# Computed values of distance to the site's neighbours, maximum gap near the Fermi level and maximum atomic spin moment for point defects in crystals that contain zinc

The 8 point defects in crystals that contain zinc in the table below are compared by their distance to the site's neighbours, maximum gap near the Fermi level and maximum atomic spin moment, which were computed with the unnamed plane-wave code at the HSE06 level.

| crystal | crystal structure | defect | mean distance to neighbours (Å) | max. gap near the Fermi level (eV) | max. spin moment of an atom (μB) |
|---|---|---|---|---|---|
| ZnSiN2 | Pna2_1 | Sb-doped, cell of 32 atoms | 2.0422 | 2.5 | 0.193 |
| ZnS | zinc blende | 3.7% Rh | 2.3902 | 2.0 | 1.863 |
| ZnWO4 | P2/c | Ag-doped, cell of 24 atoms | 2.2391 | 1.8 | 0.566 |
| Mg2ZnSe2S | Cmc2_1 | As-doped, cell of 48 atoms | 2.5971 | 1.8 | 0.379 |
| ZnGa2S4 | P-42m | As-doped, cell of 28 atoms | 2.4237 | 1.5 | 0.424 |
| Cu2ZnSnS4 | I-4 | Ta-doped, cell of 32 atoms | 2.3566 | 1.0 | 0.569 |
| Cu2ZnSnSe4 | I-42m | Nb-doped, cell of 40 atoms | 2.4808 | 0.8 | 0.736 |
| ZnAg2SiTe4 | I-4 | 12.5% Sb | 2.8507 | 0.4 | 0.115 |

At 2.8507 Å, the distance to the site's neighbours of ZnAg2SiTe4 with 12.5% Sb is the largest in the table, whereas Sb-doped ZnSiN2 has the smallest distance to the site's neighbours, with 2.0422 Å. There is a tendency in the table for a larger distance to the site's neighbours to go together with a smaller maximum gap near the Fermi level, even if not every crystal fits it. Not all crystals fit this pattern, as the case of As-doped Mg2ZnSe2S and Ta-doped Cu2ZnSnS4 shows: the distance to the site's neighbours of As-doped Mg2ZnSe2S is larger (2.5971 Å against 2.3566 Å), while its maximum gap near the Fermi level is larger (1.8 eV against 1.0 eV).